Using SevenNet with SevenNet-0, I calculated the minimum optical phonon frequency, volume per atom and maximum zone-centre phonon frequency without LO shift of 15 crystals with the half-Heusler structure, as listed below.

| crystal | min. optical phonon at Γ (cm⁻¹) | volume per atom (Å³) | max. phonon at Γ, no LO shift (cm⁻¹) |
|---|---|---|---|
| LuHgSn | 95 | 26.73 | 121.1 |
| KInPd | 88 | 28.00 | 146.8 |
| HfZnSb | 92 | 24.57 | 147.5 |
| KInPt | 79 | 27.91 | 157.3 |
| AlInAu | 118 | 21.76 | 158.6 |
| PtReSb | 63 | 19.52 | 159.5 |
| CuAgO | 62 | 13.73 | 162.7 |
| MgCuBi | 117 | 22.44 | 163.5 |
| NaInO | −207 | 19.08 | 167.1 |
| ScNiBi | 139 | 20.37 | 182.7 |
| AlInPd | 140 | 20.00 | 184.1 |
| KAgO | −58 | 19.40 | 197.5 |
| AlCuAu | 128 | 17.26 | 230.9 |
| CeSO | 85 | 18.47 | 293.9 |
| AlCoNi | 214 | 13.69 | 311.0 |

Crystals with a larger volume per atom mostly had a lower maximum zone-centre phonon frequency without LO shift. One exception was AlInPd: its volume per atom was larger than that of CuAgO (20.00 Å³ against 13.73 Å³), yet its maximum zone-centre phonon frequency without LO shift was higher (184.1 cm⁻¹ against 162.7 cm⁻¹). The 3 crystals that contain potassium had a mean volume per atom of 25.10 Å³, against 19.80 Å³ for the rest. Any phonon frequency listed as negative was really an imaginary frequency, and that told us the structure was not stable in this form.